For 12 crystals of space group C2/m that contain lead, we calculated the band gap and formation energy with PBE, using VASP. The results are collected in the table. You do not need a calculation for the mean atomic mass: it is determined by the formula alone.

```
crystal        band gap (eV)  mean atomic mass (u)  formation energy (eV/atom)
Zr2Si3Pb                 0.0                  79.0                       -0.43
Ba2PbBiS6                0.0                  88.3                       -0.83
Ni2PbAs2H2O10            0.5                  37.4                       -1.05
MoPb2O5                  3.0                  73.8                       -1.71
Pb12TeSeS10              0.4                 125.6                       -0.52
Ba3Ge2Pb7                0.0                 167.3                       -0.35
Cr2PbAs2H2O10            0.8                  36.6                       -1.43
BaAu2PbO4                0.0                 100.3                       -1.06
Co2PbAs2H2O10            0.4                  37.5                       -1.11
WPb2O5                   3.1                  84.8                       -1.75
TaPb2SbS6                0.4                  90.9                       -0.50
Pb2AsPS6                 0.0                  71.3                       -0.04
```

As a tendency, a crystal with a higher formation energy has a smaller band gap. TaPb2SbS6 and BaAu2PbO4 go against this tendency. The formation energy is -0.50 eV/atom for TaPb2SbS6 and -1.06 eV/atom for BaAu2PbO4, so it is higher for TaPb2SbS6, but the band gap of TaPb2SbS6 is larger: 0.4 eV compared with 0.0 eV.